Calculated effective electron mass, effective hole mass and band gap of crystals that contain lead

Calculated values (GLLB-SC, GPAW) of the effective electron mass, effective hole mass and band gap for 7 crystals that contain lead follow. The geometries come from a prior relaxation with r2SCAN+rVV10. The formula alone determines the mean atomic mass given in the table.

\begin{tabular}{lrrrrr}
\hline
crystal & structure & electron mass (mₑ) & hole mass (mₑ) & band gap (eV) & mean atomic mass (u) \\
\hline
PbO & Pbcm & 0.374 & 5.880 & 3.849 & 112 \\
ScPbPCl2 & P-6m2 & 1.973 & 1.312 & 2.640 & 71 \\
PbS & P6\_3mc & 0.245 & 0.510 & 1.072 & 120 \\
Ge3PbSe4 & Pm & 0.472 & 0.504 & 1.342 & 93 \\
PbTe & Cmcm & 0.212 & 0.200 & 1.325 & 167 \\
SnPbSeS & Amm2 & 0.228 & 0.188 & 1.288 & 109 \\
Pb2SeS & P4mm & 0.210 & 0.150 & 0.841 & 131 \\
\hline
\end{tabular}

Band gap ranges from 0.841 eV for Pb2SeS to 3.849 eV for PbO. Band gap and effective hole mass tend to rise together in this table. PbTe and PbS do not fit. The band gap is larger for PbTe (1.325 eV against 1.072 eV), while the effective hole mass of PbTe is smaller (0.200 mₑ against 0.510 mₑ). The 3 crystals that contain sulfur have a mean band gap of 1.067 eV, the others one of 2.289 eV.